For 8 crystals of four elements we calculated the mean nearest-neighbour distance and density with PET-OMat-S in UPET, and the results are gathered in the table below. Note on the columns: the mean atomic mass follows from the formula alone and does not depend on the calculations.

```
crystal               mean nearest-neighbour distance (Å)  mean atomic mass (u)  density (g/cm³)
Mg2PbSe2S (P-3m1)                                   2.784                  74.3             5.42
Cd3HgTe3S (P3m1)                                    2.757                 119.1             5.85
ZnHgPbSe3 (P3m1)                                    2.660                 118.3             6.32
In4SbAsP2 (Cm)                                      2.631                  89.7             5.03
Sc2CoSiAs4 (P-6m2)                                  2.520                  59.6             4.16
IrPbAsP (P3m1)                                      2.451                 126.3             8.48
AlGaAsP (I2_12_12_1)                                2.417                  50.7             3.79
SiSnPbC (Cm)                                        2.300                  91.5             7.09
```

IrPbAsP shows the highest density in this set, 8.48 g/cm³, and AlGaAsP the lowest, 3.79 g/cm³. On the whole, the mean atomic mass follows the density: where the density is higher, the mean atomic mass tends to be higher too. The tendency does not hold for SiSnPbC and Cd3HgTe3S. Although the density of SiSnPbC is higher (7.09 g/cm³ against 5.85 g/cm³), its mean atomic mass is lower than that of Cd3HgTe3S (91.5 u against 119.1 u). Because density is the mean atomic mass over the volume per atom, the roomier packing of Cd3HgTe3S (33.810 Å³ per atom, against 21.445 Å³ for SiSnPbC) accounts for its lower density, even though its atoms are heavier.